For 12 crystals of space group Pmm2, the maximum atomic spin moments were calculated with r2SCAN, using VASP 6.6.1, and are summarised in the table. Prior to these calculations, the structures had been relaxed with PBE+U. The mean atomic mass is not a result of the calculations but follows from the formula.

<table>
<tr><th>crystal</th><th>mean atomic mass (u)</th><th>max. spin moment of an atom (μB)</th></tr>
<tr><td>Zn3Fe8NiO16</td><td>34.20</td><td>4.11</td></tr>
<tr><td>Fe9Ni3O16</td><td>33.38</td><td>4.07</td></tr>
<tr><td>MgFe11O16</td><td>31.95</td><td>4.06</td></tr>
<tr><td>Sr3Mn2SbO8</td><td>44.46</td><td>3.42</td></tr>
<tr><td>Ca3Mn2InO8</td><td>33.78</td><td>3.31</td></tr>
<tr><td>V4Co7CuO16</td><td>33.42</td><td>2.80</td></tr>
<tr><td>Ca5TiMn4O15</td><td>28.32</td><td>2.78</td></tr>
<tr><td>Sr2YNi3O7</td><td>42.48</td><td>1.46</td></tr>
<tr><td>Sr2LaNi3O7</td><td>46.32</td><td>1.46</td></tr>
<tr><td>Sr2LuNi3O7</td><td>49.10</td><td>1.44</td></tr>
<tr><td>ZrV4Pb5O15</td><td>62.84</td><td>1.01</td></tr>
<tr><td>HfV4Pb5O15</td><td>66.33</td><td>1.01</td></tr>
</table>

The mean atomic mass and the maximum atomic spin moment tend to move in opposite directions, a higher mean atomic mass usually being accompanied by a smaller maximum atomic spin moment. The tendency does not hold for Zn3Fe8NiO16 compared with Ca5TiMn4O15. With mean atomic mass values of 34.20 u and 28.32 u, their maximum atomic spin moments are 4.11 μB and 2.78 μB, so the maximum atomic spin moment of Zn3Fe8NiO16 is larger. A similar mean atomic mass does not imply a similar maximum atomic spin moment: Fe9Ni3O16 and V4Co7CuO16, with 33.38 u and 33.42 u, have a maximum atomic spin moment of 4.07 μB and 2.80 μB, respectively.